The band gap and Poisson's ratio of 14 crystals that contain cadmium were calculated with PBEsol in VASP 6.6.1, and the results are collected in the following table.

| crystal | band gap (eV) | Poisson's ratio |
|---|---|---|
| CsCdBr3 (cubic perovskite) | 0.7 | 0.302 |
| Ga2CdO4 (I-4) | 1.8 | 0.356 |
| In2CdS4 (spinel) | 1.2 | 0.357 |
| Mg3CdO4 (Pm) | 1.7 | 0.354 |
| CdPdO2 (P4/mmm) | 0.0 | 0.402 |
| RbCdF3 (cubic perovskite) | 3.0 | 0.332 |
| Mg3CdO4 (P-43m) | 2.0 | 0.356 |
| Ca2MgCd3Sb4 (Cm) | 0.3 | 0.280 |
| CdPd (P4/mmm) | 0.0 | 0.350 |
| Cd3Pb (Cu3Au type) | 0.0 | 0.413 |
| Cd3CoO4 (Pm-3m) | 0.0 | 0.371 |
| ZnCdC2O6 (R-3) | 3.2 | 0.333 |
| CdSn2Cl6 (P-31m) | 1.5 | 0.390 |
| LiCdAs (half-Heusler) | 0.0 | 0.245 |

The Poisson's ratio ranges from 0.245 for LiCdAs up to 0.413 for Cd3Pb. If we compare the band gap with the Poisson's ratio, no clear pattern emerges from these crystals.